We calculated the density and volume per atom of 12 crystals of space group I4/mmm with PBE+rVV10L, using VASP. The table collects the results.

| crystal | density (g/cm³) | volume per atom (Å³) |
|---|---|---|
| Pb4As | 10.4 | 29.0 |
| Bi4As | 10.6 | 28.6 |
| Sr2TiBr2N2 | 4.8 | 20.1 |
| AsP4 | 3.7 | 17.6 |
| Al2Ga | 4.1 | 16.9 |
| Al4Ag | 4.3 | 16.5 |
| Al4Pt | 6.4 | 15.7 |
| Al4Cu | 3.7 | 15.2 |
| WSi2 | 9.8 | 13.6 |
| Sc2InN3 | 5.7 | 12.0 |
| Fe | 8.7 | 10.6 |
| Nb2VCN2 | 7.4 | 10.4 |

Between the volume per atom and the density there is no clear pattern here. Density follows directly from two numbers: the mean atomic mass and the volume per atom. Dividing the first (in u) by the second (in Å³) and multiplying by 1.6605 yields g/cm³. If we group by whether the crystals contain aluminium, the 4 that do average 4.6 g/cm³ in density, and the others 7.6 g/cm³.